Calculations with r2SCAN, run in VASP, provide the density of states near the Fermi level, degree of spin polarisation near the Fermi level and net spin moment per atom of the 9 crystals that contain iron listed below. Mean atomic masses are fixed by the chemical formula and therefore require no calculation.

```
crystal            structure  DOS within 0.2 eV of the Fermi level (states/eV per atom)  degree of spin polarisation (%)  net moment per atom (μB)  mean atomic mass (u)
Fe3NiB4                 Imm2                                                       0.46                             0.44                       0.6                 33.68
InFeO3      cubic perovskite                                                       0.44                            28.92                       0.7                 43.73
YFeO3       cubic perovskite                                                       0.34                            46.32                       0.7                 38.55
Fe3PtB4                 Imm2                                                       0.41                            21.63                       0.8                 50.73
YFe2             cubic Laves                                                       1.05                            70.76                       1.2                 66.87
FeCo4Ni4              I4/mmm                                                       0.98                            72.26                       1.4                 58.48
Fe2Ni                   Cmme                                                       0.80                            67.02                       2.0                 56.79
Mn2FeSi              Heusler                                                       0.40                            33.43                       2.0                 48.45
MnFe2CoPt2            P4/mmm                                                       0.39                            36.51                       2.1                102.62
```

As a rule, those crystals whose mean atomic mass is higher also have a net spin moment per atom that is larger. An exception is YFe2 compared with Mn2FeSi. Its mean atomic mass is higher: 66.87 u versus 48.45 u. Its net spin moment per atom is smaller: 1.2 μB versus 2.0 μB. The extremes of the net spin moment per atom in this set are MnFe2CoPt2, at 2.1 μB, and Fe3NiB4, at 0.6 μB, the former being the largest and the latter the smallest.